# A table of point defects in crystals that contain zirconium: distance to the site's neighbours and change in volume per atom

The table below lists the distance to the site's neighbours and change in volume per atom of 9 point defects in crystals that contain zirconium, all calculated with PET-OMat-S in UPET.

\begin{tabular}{lrrrr}
\hline
crystal & crystal structure & defect & mean distance to neighbours (Å) & change in volume (\%) \\
\hline
ZrTi2NbSi4 & Pm & 6.25\% Ge & 2.662 & 0.523 \\
Zr2Rh & I4/mcm & Au-doped, cell of 24 atoms & 2.863 & 0.248 \\
ZrZn2 & cubic Laves & Mo-doped, cell of 24 atoms & 3.036 & -2.374 \\
ZrHfSi2O8 & I-4m2 & 25\% Fe & 1.810 & 2.996 \\
Zr2Au & I4/mmm & Ni-doped, cell of 27 atoms & 3.064 & -1.096 \\
LiYZrHf & P3m1 & 25\% Ta & 3.161 & -1.837 \\
Zr2TiPtSi4 & Pm & 25\% Nb & 3.040 & -1.511 \\
Zr2TiNiSi4 & Pm & 25\% Ga & 2.698 & 2.619 \\
ZrSiO4 & I4\_1/a & 6.25\% N & 1.744 & 0.769 \\
\hline
\end{tabular}

As a loose trend, the distance to the site's neighbours is smaller in those crystals whose change in volume per atom is larger. One pair that breaks the pattern is Ni-doped Zr2Au and Mo-doped ZrZn2. Although Ni-doped Zr2Au has a larger change in volume per atom (-1.096 %, compared with -2.374 % for Mo-doped ZrZn2), its distance to the site's neighbours is larger (3.064 Å, compared with 3.036 Å). The 5 crystals that contain silicon have a mean change in volume per atom of 1.079 %, against -1.265 % for the rest. No crystal in the table has a change in volume per atom above that of ZrHfSi2O8 with 25% Fe, which comes to 2.996 %, and none falls below that of Mo-doped ZrZn2, at -2.374 %.